# Table of substitution energy and change in volume per atom for point defects in crystals that contain gallium

My calculations with r2SCAN+D3(BJ) in VASP gave the substitution energy and change in volume per atom of the 14 point defects in crystals that contain gallium shown in the table.

```
crystal      crystal structure                      defect  substitution energy (eV)  change in volume (%)
Ga4TeSe2S                 P3m1  Pb-doped, cell of 32 atoms                     1.605                 2.691
GaIn3Se4                  P3m1  Pb-doped, cell of 32 atoms                     1.223                 2.464
GaInSe2                   P3m1  Bi-doped, cell of 32 atoms                     2.276                 1.461
GaS                   P6_3/mmc  Se-doped, cell of 32 atoms                     0.346                 0.846
Ga3InS4                   P3m1  Br-doped, cell of 32 atoms                     0.987                 0.599
GaTe                     P-6m2  Br-doped, cell of 32 atoms                     0.540                 0.079
GaIn3Te2Se2               P3m1  Bi-doped, cell of 32 atoms                     1.473                −0.362
Ga3Se2S                   P3m1  As-doped, cell of 36 atoms                     1.747                −0.565
GaIn2SeS3                 P3m1  Cd-doped, cell of 28 atoms                    −0.923                −0.853
Ga2SeS                     R3m  Cl-doped, cell of 28 atoms                     1.156                −0.953
Ga2TeSe                  P-6m2  Sb-doped, cell of 32 atoms                     1.357                −1.198
GaSe                       R3m  As-doped, cell of 28 atoms                     1.527                −1.202
GaInSeS                    R3m   N-doped, cell of 32 atoms                     2.849                −1.858
Ga3InSe4                  P3m1   P-doped, cell of 32 atoms                     1.444                −2.120
```

I also checked whether the substitution energy depends on the change in volume per atom, but the values in the table show no clear link.